Calculated maximum shift of a host atom and outward shift of the neighbours for indium vacancies in crystals that contain indium

We calculated maximum shift of a host atom and outward shift of the neighbours for 8 indium vacancies in crystals that contain indium. All values come from PBE calculations carried out in the unnamed plane-wave code.

| crystal | crystal structure | defect | max. shift of a host atom (Å) | mean outward shift of neighbours (Å) |
|---|---|---|---|---|
| InAs | zinc blende | In vacancy, cell of 31 atoms | 0.296 | -0.30 |
| In4As3P | Cmm2 | In vacancy (site 4 of 4), cell of 31 atoms | 0.366 | -0.28 |
| AlIn2AsP2 | P3m1 | In vacancy (next to 1 As and 3 P), cell of 23 atoms | 0.389 | -0.26 |
| In4SbAs2P | Pmm2 | In vacancy (next to 2 As and 2 P), cell of 31 atoms | 0.304 | -0.23 |
| InP | zinc blende | In vacancy, cell of 31 atoms | 0.139 | -0.14 |
| InPt5Pb | P4/mmm | In vacancy, cell of 27 atoms | 0.108 | -0.10 |
| In | R-3m | In vacancy, cell of 26 atoms | 0.142 | -0.07 |
| In2Ni3S2 | R-3m | In vacancy (6-fold site), cell of 27 atoms | 0.138 | 0.13 |

- As a rule, though not without exceptions, the outward shift of the neighbours is smaller for crystals whose maximum shift of a host atom is larger.
- The tendency does not hold for the In vacancy in AlIn2AsP2 and the In vacancy in InAs. Although the maximum shift of a host atom of the In vacancy in AlIn2AsP2 is larger (0.389 Å compared with 0.296 Å), its outward shift of the neighbours of -0.26 Å is larger than the -0.30 Å of the In vacancy in InAs.
- The mean outward shift of the neighbours is -0.27 Å for the 4 crystals that contain arsenic and -0.05 Å for all other entries.
- The largest outward shift of the neighbours in the table belongs to the In vacancy in In2Ni3S2 (0.13 Å), the smallest to the In vacancy in InAs (-0.30 Å).
- The In vacancy in InP and the In vacancy in In2Ni3S2 have nearly the same maximum shift of a host atom (0.139 Å and 0.138 Å), yet their outward shifts of the neighbours differ clearly: -0.14 Å and 0.13 Å.